Calculated values of distance to the site's neighbours and change in volume per atom for point defects in crystals that contain silver

For 9 point defects in crystals that contain silver, the distance to the site's neighbours and change in volume per atom were calculated with PET-MAD-S 1.6 using UPET. The results are tabulated below.

| crystal | crystal structure | defect | mean distance to neighbours (Å) | change in volume (%) |
|---|---|---|---|---|
| Sc2AgGeN4 | P-6m2 | Mo-doped, cell of 32 atoms | 2.003 | 0.76 |
| AlAgS2 | P3m1 | Zn-doped, cell of 36 atoms | 2.408 | -0.48 |
| Ag2IBrO8 | I-4 | 12.5% Cd | 2.486 | -0.47 |
| AgReO4 | I4_1/a | 12.5% Pb | 2.608 | 1.83 |
| GaCd2AgTe4 | I-42m | Zn-doped, cell of 32 atoms | 2.633 | -0.38 |
| Li2InAg | F-43m | Ni-doped, cell of 32 atoms | 2.695 | -2.27 |
| Al3Cu3AgPt5 | P2/m | 20% Au | 2.768 | 1.68 |
| ScAg2 | I4/mmm | 11.1% Hf | 2.920 | -0.21 |
| Ag3Sb | Pmm2 | 4.17% Zn | 3.023 | 0.06 |

The distance to the site's neighbours was largest for Ag3Sb with 4.17% Zn, with 3.023 Å, and smallest for Mo-doped Sc2AgGeN4, with 2.003 Å. No clear relation between the change in volume per atom and the distance to the site's neighbours appeared in this table.